## A table of crystals of three elements with their minimum direct gap and formation energy

The values in the table were not taken from experiment but calculated with HSE06 in VASP: they gave the minimum direct gap and formation energy of 6 crystals of three elements. The mean atomic mass in the table was not a result of the calculations but followed directly from the formula.

| crystal | minimum direct gap (eV) | mean atomic mass (u) | formation energy (eV/atom) |
|---|---|---|---|
| Zn2SeO (P-4m2) | 1.5 | 56.43 | -1.07 |
| Ag2SiSe3 (Cmc2_1) | 1.8 | 80.12 | -0.37 |
| MgCdSe2 (R3m) | 2.3 | 73.66 | -1.08 |
| KNbO3 (cubic perovskite) | 3.6 | 36.00 | -2.64 |
| Ca2PN3 (Cmce) | 3.9 | 25.53 | -1.23 |
| LaAgO2 (P6_3/mmc) | 4.4 | 69.69 | -2.33 |

- The formation energy was highest for Ag2SiSe3 and lowest for KNbO3, with values of -0.37 eV/atom and -2.64 eV/atom.
- The table showed a tendency for the formation energy to be lower in crystals whose minimum direct gap was larger.
- Comparing Ag2SiSe3 with Zn2SeO gave a counterexample. The minimum direct gap of Ag2SiSe3, 1.8 eV, was larger than that of Zn2SeO, 1.5 eV, whereas its formation energy, -0.37 eV/atom, was higher than the -1.07 eV/atom found for Zn2SeO.
- Averaged over the 3 crystals that contain selenium, the formation energy was -0.84 eV/atom. The remaining crystals averaged -2.07 eV/atom.